Here you will find 16 films that contain caesium, each with its electron affinity and minimum direct gap. None of these values are measured. They come from HSE06 calculations run in VASP. The structures used here are not relaxed with the same method. They were relaxed earlier with PBE.

| crystal | crystal structure | film | electron affinity (eV) | minimum direct gap (eV) |
|---|---|---|---|---|
| CsI3(001) | Pnma | 10.5 Å | 3.92 | 2.84 |
| Cs2TeCl6(111) | Fm-3m | 12.5 Å | 3.08 | 3.77 |
| Cs2GaAgCl6(11-20) | P-3m1 | 14.8 Å | 2.92 | 3.68 |
| Cs2CdCl4(100) | I4/mmm | 8.1 Å | 2.38 | 4.77 |
| CsGaS2(001) | C2/c | 13.8 Å | 2.25 | 3.69 |
| CsAlBr4(100) | Pnma | 12.6 Å | 2.10 | 5.58 |
| Cs5Sr2BiSb2(100) | I4mm | 12.0 Å | 1.82 | 0.65 |
| Cs2RbTlI4(11-20) | – | 11 Å, Tl at the surface | 1.61 | 4.34 |
| CsRbI2(11-20) | – | 11 Å, Rb at the surface | 1.57 | 4.36 |
| Cs2PdC2(11-20) | P-3m1 | 8.6 Å | 1.49 | 1.93 |
| CsI(110) | CsCl type | 6.6 Å | 1.39 | 4.32 |
| CsRbICl(11-20) | R3m | 5.1 Å | 1.37 | 4.67 |
| Cs2O(11-20) | R-3m | 4.3 Å | 1.17 | 1.48 |
| Cs2CdF4(001) | I4/mmm | 14.9 Å | 1.07 | 6.52 |
| CsCl(001) | rock salt | 7.1 Å | 0.99 | 5.72 |
| CsH(110) | CsCl type | 16.3 Å | 0.79 | 3.48 |

CsI3(001) has the largest electron affinity in the table, at 3.92 eV. The smallest electron affinity belongs to CsH(110), at 0.79 eV. We see no clear connection between the minimum direct gap and the electron affinity of these crystals.